# Data for crystals that contain carbon: density of states near the Fermi level, density and mean nearest-neighbour distance

Calculations with GFN1-xTB in tblite were performed for 6 crystals that contain carbon, and the resulting density of states near the Fermi level, density and mean nearest-neighbour distance are collected in the table below.

```
crystal    structure  DOS within 0.2 eV of the Fermi level (states/eV per atom)  density (g/cm³)  mean nearest-neighbour distance (Å)
Si4GeC3         Pmm2                                                       0.14            3.147                               1.9842
Si3Ge3SnC         Pm                                                       0.26            4.445                               2.2262
SiGe5C2         P3m1                                                       0.54            4.495                               2.1788
Si3GeSnC3       Pmm2                                                       0.18            4.701                               2.0228
SiGe4C3         P3m1                                                       0.21            4.741                               1.9020
GeC             Imm2                                                       0.24            4.827                               1.8516
```

As a rule, the crystals with the higher density are those with the smaller mean nearest-neighbour distance. SiGe5C2 and Si4GeC3 run against this tendency. Although SiGe5C2 has the higher density (4.495 g/cm³, compared with 3.147 g/cm³ for Si4GeC3), its mean nearest-neighbour distance of 2.1788 Å is larger than the 1.9842 Å of Si4GeC3. The mean nearest-neighbour distance ranges from 1.8516 Å for GeC to 2.2262 Å for Si3Ge3SnC.